Below you'll find the density, band gap and mean nearest-neighbour distance of 9 crystals of space group Pm-3m that contain sulfur. Everything was calculated in SIESTA at the AM05 level.

\begin{tabular}{lrrr}
\hline
crystal & density (g/cm³) & band gap (eV) & mean nearest-neighbour distance (Å) \\
\hline
Li8SeS3 & 2.0 & 3.096 & 2.504 \\
K8SeS3 & 1.9 & 2.442 & 3.235 \\
Na8SeS3 & 2.0 & 2.425 & 2.864 \\
BaCa3S4 & 3.1 & 2.031 & 2.949 \\
Mg4Se3S & 3.8 & 1.991 & 2.715 \\
Zn4SO3 & 6.3 & 1.081 & 2.243 \\
Ag8SeS3 & 7.2 & 0.000 & 2.671 \\
Ca3SnS & 3.1 & 0.000 & 2.841 \\
Zn4S3O & 5.4 & 0.000 & 2.428 \\
\hline
\end{tabular}

Crystals with a higher density mostly have a smaller band gap. One exception is Zn4SO3 against Ca3SnS: Zn4SO3 has the higher density (6.3 g/cm³ versus 3.1 g/cm³), but its band gap is larger, 1.081 eV versus 0.000 eV. Ag8SeS3 has the highest density here, 7.2 g/cm³. At the other end is K8SeS3, with 1.9 g/cm³.